Listed here are density of states near the Fermi level and maximum shift of a host atom for 12 point defects in crystals that contain tungsten. The values were obtained from calculations with PBEsol in GPAW.

| crystal | crystal structure | defect | DOS within 0.4 eV of the Fermi level (states/eV per atom) | max. shift of a host atom (Å) |
|---|---|---|---|---|
| W2B | I4/mcm | B vacancy, cell of 23 atoms | 0.54 | 0.047 |
| WS3 | Imma | S vacancy (3-fold site), cell of 31 atoms | 0.51 | 0.207 |
| Nb2W3Mo2 | R3m | W-on-Mo antisite (next to 4 Nb and 4 W), cell of 28 atoms | 0.46 | 0.007 |
| TiTa2WSi4 | Pmm2 | Ta-on-Ti antisite, cell of 32 atoms | 0.45 | 0.036 |
| NbAl6W | C2/m | C interstitial, cell of 25 atoms | 0.38 | 0.156 |
| WMoSi4 | P4/mmm | Si vacancy (next to 1 Mo, 5 Si and 4 W), cell of 23 atoms | 0.35 | 0.123 |
| TaWMo2P4 | Amm2 | Mo vacancy (site 2 of 2), cell of 23 atoms | 0.35 | 0.079 |
| WSiC2 | P3m1 | W-on-Si antisite (site 1 of 2), cell of 32 atoms | 0.34 | 0.269 |
| WSi2 | I4/mmm | Si-on-W antisite, −3.6% biaxial strain in the (001) plane, cell of 27 atoms | 0.25 | 0.022 |
| TaNbW2C4 | P3m1 | W vacancy (site 1 of 2), cell of 31 atoms | 0.23 | 0.132 |
| WMoSi2Ge2 | P4mm | Ge-on-Si antisite (next to 5 Ge, 4 Mo and 1 W), cell of 24 atoms | 0.20 | 0.023 |
| W4Si5Ge3 | Pm | W vacancy (site 4 of 4), cell of 23 atoms | 0.15 | 0.157 |

At the top of the range in density of states near the Fermi level stands the B vacancy in W2B with 0.54 states/eV per atom. At the bottom stands the W vacancy in W4Si5Ge3 with 0.15 states/eV per atom. The density of states near the Fermi level and the maximum shift of a host atom do not appear to be related in any clear way here. Averaged over the 6 crystals that contain silicon, the density of states near the Fermi level is 0.29 states/eV per atom. The remaining crystals average 0.41 states/eV per atom.